# Point defects in crystals that contain ruthenium: density of states near the Fermi level and substitution energy from calculations

Each row is one of 15 point defects in crystals that contain ruthenium, and the columns give the density of states near the Fermi level and substitution energy. The numbers are calculated, using r2SCAN as implemented in the unnamed plane-wave code.

| crystal | crystal structure | defect | DOS within 0.4 eV of the Fermi level (states/eV per atom) | substitution energy (eV) |
|---|---|---|---|---|
| Ru | hcp | Ta-doped, cell of 36 atoms | 0.8 | -0.7 |
| TiAl5Ru6 | Cmmm | Cd-doped, cell of 36 atoms | 0.7 | 3.1 |
| VRuN | I-4m2 | O-doped, cell of 30 atoms | 0.7 | -1.6 |
| CaRu4Sn6 | I-42m | Ga-doped, cell of 33 atoms | 0.7 | 0.5 |
| YRu2Si2 | I4/mmm | Ce-doped, cell of 25 atoms | 0.6 | 0.2 |
| RuO2 | P4_2/mnm | Mo-doped, cell of 24 atoms | 0.6 | -2.6 |
| BaRuO3 | R-3m | Se-doped, cell of 30 atoms | 0.6 | 3.9 |
| IrRuSi2 | P4/mmm | Ni-doped, cell of 32 atoms | 0.5 | -0.4 |
| Al12CuRu | Amm2 | Cd-doped, cell of 56 atoms | 0.4 | 0.6 |
| Sr2TiRuO6 | P4/mmm | La-doped, cell of 40 atoms | 0.3 | -1.9 |
| NbAlRu2 | Heusler | Ge-doped, cell of 32 atoms | 0.3 | 1.3 |
| SrRuO3 | Imma | F-doped, cell of 30 atoms | 0.3 | -0.7 |
| Ru2B3 | P6_3/mmc | Al-doped, cell of 40 atoms | 0.2 | 1.5 |
| Ba2ZrRuO6 | P4/mmm | Sr-doped, cell of 40 atoms | 0.2 | 0.1 |
| RuSi | CsCl type | In-doped, cell of 32 atoms | 0.1 | 1.8 |

The density of states near the Fermi level and the substitution energy seem unrelated for these crystals, at least in any way the table makes clear. Of all the crystals here, Se-doped BaRuO3 has the highest substitution energy, at 3.9 eV, and Mo-doped RuO2 has the lowest, at -2.6 eV. These defect energies are for neutral defects, with atoms exchanged with the pure elements.